### Table of net spin moment per atom and density of states near the Fermi level for films with (111) faces

For 12 films with (111) faces, net spin moment per atom and density of states near the Fermi level were calculated with r2SCAN in the unnamed plane-wave code and are tabulated below.

<table>
<tr><th>crystal</th><th>crystal structure</th><th>film</th><th>net moment per atom (μB)</th><th>DOS within 0.2 eV of the Fermi level (states/eV per atom)</th></tr>
<tr><td>Ta9Fe2(111)</td><td>–</td><td>10 Å, Fe at the surface</td><td>0.37</td><td>1.28</td></tr>
<tr><td>VPt3(111)</td><td>Cu3Au type</td><td>6.8 Å</td><td>0.35</td><td>1.07</td></tr>
<tr><td>Ti2Co3Pt15(111)</td><td>–</td><td>11 Å, Ti at the surface</td><td>0.48</td><td>0.97</td></tr>
<tr><td>Zn2Co3Pt15(111)</td><td>–</td><td>11 Å, Zn at the surface</td><td>0.48</td><td>0.89</td></tr>
<tr><td>Mn4Fe4N(111)</td><td>–</td><td>8 Å, Fe at the surface</td><td>2.57</td><td>0.86</td></tr>
<tr><td>GdZrPt6(111)</td><td>–</td><td>9 Å, Zr at the surface</td><td>0.89</td><td>0.83</td></tr>
<tr><td>Fe2Co3Pt15(111)</td><td>–</td><td>11 Å, Fe at the surface</td><td>0.91</td><td>0.83</td></tr>
<tr><td>LaGdPt6(111)</td><td>–</td><td>9 Å, La at the surface</td><td>0.89</td><td>0.83</td></tr>
<tr><td>GdPt3(111)</td><td>–</td><td>9 Å, Gd at the surface</td><td>1.79</td><td>0.80</td></tr>
<tr><td>CoPt3(111)</td><td>–</td><td>11 Å, Co at the surface</td><td>0.77</td><td>0.79</td></tr>
<tr><td>Co(111)</td><td>fcc</td><td>8.1 Å</td><td>1.80</td><td>0.72</td></tr>
<tr><td>Mn4Ni4N(111)</td><td>–</td><td>8 Å, Ni at the surface</td><td>1.69</td><td>0.60</td></tr>
</table>

Broadly, a crystal with a larger net spin moment per atom has a lower density of states near the Fermi level. One case against the tendency is Mn4Fe4N(111) versus CoPt3(111): net spin moment per atom 2.57 μB against 0.77 μB, but density of states near the Fermi level 0.86 states/eV per atom against 0.79 states/eV per atom, so the density of states near the Fermi level of Mn4Fe4N(111) is higher. Of all entries, Mn4Fe4N(111) has the largest net spin moment per atom, at 2.57 μB, and VPt3(111) the smallest, at 0.35 μB.